Below are the elastic constant C44, minimum direct gap and minimum optical phonon frequency of 13 crystals of space group P-3m1. Each value was computed with PBEsol in GPAW 26.7.0.

| crystal | C44 (GPa) | minimum direct gap (eV) | min. optical phonon at Γ (cm⁻¹) |
|---|---|---|---|
| LiSbS2 | 20.00 | 1.1 | 73.0 |
| KTlCl2 | 13.01 | 3.5 | 41.6 |
| ScAl2InO6 | 123.05 | 3.1 | 109.2 |
| KAgCl2 | 6.88 | 2.6 | 67.4 |
| BaNa2S2 | 24.81 | 2.9 | 104.3 |
| NaIrS2 | 27.17 | 1.2 | 117.2 |
| K2BaS2 | 17.12 | 2.8 | 83.0 |
| LiIrS2 | 31.34 | 1.2 | 174.2 |
| K2AgBr3 | 13.04 | 2.4 | 49.4 |
| CaAg2S2 | 32.85 | 0.8 | 78.4 |
| LuScAl2O6 | 133.80 | 4.0 | 102.3 |
| BaAg2S2 | 9.25 | 0.8 | 52.4 |
| KIrS2 | 31.36 | 1.4 | 98.8 |

The elastic constant C44 is highest for LuScAl2O6 (133.80 GPa) and lowest for KAgCl2 (6.88 GPa). As a rule, a higher minimum optical phonon frequency goes with a higher elastic constant C44, though not in every case. The tendency does not hold for BaNa2S2 and CaAg2S2. The minimum optical phonon frequency of BaNa2S2, 104.3 cm⁻¹, is higher than that of CaAg2S2, 78.4 cm⁻¹, but its elastic constant C44, 24.81 GPa, is lower than the 32.85 GPa of CaAg2S2. Although the minimum optical phonon frequency of BaNa2S2 (104.3 cm⁻¹) is close to that of LuScAl2O6 (102.3 cm⁻¹), the elastic constant C44 of BaNa2S2 is 24.81 GPa, clearly different from the 133.80 GPa of LuScAl2O6. In the series LiIrS2 31.34 GPa, NaIrS2 27.17 GPa, KIrS2 31.36 GPa, one element moves down its group at each step, but the elastic constant C44 does not change in one direction throughout.